The table below holds the volume per atom and minimum direct gap of 12 crystals of space group P-42m, obtained from PBE calculations performed in Quantum ESPRESSO 7.5. The mean atomic mass is not a calculated result but follows from the chemical formula.

```
crystal	volume per atom (Å³)	mean atomic mass (u)	minimum direct gap (eV)
Al2GaInSb4	31.6	90.69	0.3
Zn2CdHgTe4	32.9	119.27	0.3
Si14GeSn	21.4	36.53	0.3
Y2GaInN4	16.0	52.30	0.5
Zr3HfSe8	24.1	90.33	0.5
AlGa6InN8	12.1	42.01	1.4
Sc2GaInN4	14.2	41.31	1.9
ScAlGa2N4	12.2	33.43	2.7
Zr2HfTiO8	11.1	44.73	3.4
ZrHf2TiO8	11.0	52.01	3.4
Zr3HfO8	11.5	48.35	4.3
ZrHf3O8	11.4	62.89	4.6
```

Crystals that contain oxygen, 4 in number, average 3.9 eV in minimum direct gap, while the rest average 1.0 eV. Crystals with a larger volume per atom tend to have a smaller minimum direct gap. ZrHf3O8 departs from this trend: its volume per atom of 11.4 Å³ exceeds the 11.0 Å³ of ZrHf2TiO8, yet its minimum direct gap of 4.6 eV is larger than the 3.4 eV of ZrHf2TiO8.

A slight overestimate of volume is common with PBE. The resulting densities therefore lie a little below experiment.